This memo covers 6 sheets that contain zinc. For each, energy above the bulk and effective hole mass were calculated with rev-vdW-DF2, using VASP 6.6.1.

```
crystal	form	energy above the bulk (J/m²)	hole mass (mₑ)
ZnBi2Te4	single layer	0.36	0.374
ZnSnTe2	2 layers	0.35	0.173
ZnSnSeS	3 layers	0.31	1.709
ZnPS3	2 layers	0.30	0.486
ZnSnS2	2 layers	0.29	2.087
MgZnI4	2 layers	0.22	0.517
```

The effective hole mass of ZnSnS2 is the largest in the set (2.087 mₑ). The effective hole mass of ZnSnTe2 is the smallest (0.173 mₑ). Crystals with a higher energy above the bulk mostly have a smaller effective hole mass. ZnBi2Te4 and ZnSnTe2 go against this. ZnBi2Te4 has the higher energy above the bulk (0.36 J/m² against 0.35 J/m²), yet its effective hole mass is larger: 0.374 mₑ against 0.173 mₑ. The 3 crystals that contain sulfur have a mean effective hole mass of 1.427 mₑ. The others average 0.355 mₑ.